7 crystals of space group C2/m, each with its density of states near the Fermi level, minimum optical phonon frequency and maximum zone-centre phonon frequency without LO shift. The numbers come from my PBEsol calculations in the unnamed code.

<table>
<tr><th>crystal</th><th>DOS within 0.2 eV of the Fermi level (states/eV per atom)</th><th>min. optical phonon at Γ (cm⁻¹)</th><th>max. phonon at Γ, no LO shift (cm⁻¹)</th></tr>
<tr><td>BaSrRh4Ge4</td><td>0.3</td><td>65</td><td>263.26</td></tr>
<tr><td>Zr3Hf2N5</td><td>0.3</td><td>119</td><td>522.26</td></tr>
<tr><td>WAs2</td><td>0.4</td><td>118</td><td>295.96</td></tr>
<tr><td>InSn</td><td>0.5</td><td>28</td><td>115.80</td></tr>
<tr><td>W6Mo</td><td>0.5</td><td>101</td><td>240.82</td></tr>
<tr><td>ZrMo3N4</td><td>0.5</td><td>-92</td><td>649.74</td></tr>
<tr><td>Rh2Ru5</td><td>1.0</td><td>138</td><td>223.89</td></tr>
</table>

Rh2Ru5 has the highest minimum optical phonon frequency in the table, 138 cm⁻¹. ZrMo3N4 has the lowest, -92 cm⁻¹. Sorting by maximum zone-centre phonon frequency without LO shift gives no clear order in the minimum optical phonon frequency.

Reading the table: a minus sign marks an imaginary frequency. I treat that as a sign that this form of the structure is unstable.